The table below gives the band gap and mean nearest-neighbour distance of 8 crystals that contain aluminium, calculated with r2SCAN+rVV10 in VASP.

```
crystal   structure  band gap (eV)  mean nearest-neighbour distance (Å)
Al3SbAsP       P3m1          0.712                                2.445
AlSbP2           Cm          0.566                                2.405
YSc2AlN4       Pmm2          0.718                                2.203
AlBP2         P-4m2          0.887                                2.116
Al5BN6        P-62m          2.794                                1.685
AlBN2         P-62m          3.165                                1.550
Al3B5N8        Amm2          2.985                                1.509
AlB3N4         Pmm2          2.913                                1.496
```

On balance, a larger band gap goes with a smaller mean nearest-neighbour distance in this set. One departure from the trend involves AlBN2 and AlB3N4. The band gap is 3.165 eV for AlBN2 and 2.913 eV for AlB3N4, whereas the mean nearest-neighbour distance is 1.550 Å and 1.496 Å respectively, so the mean nearest-neighbour distance of AlBN2 is larger despite its larger band gap. Of the crystals listed, Al3SbAsP has the largest mean nearest-neighbour distance, at 2.445 Å, and AlB3N4 the smallest mean nearest-neighbour distance, at 1.496 Å.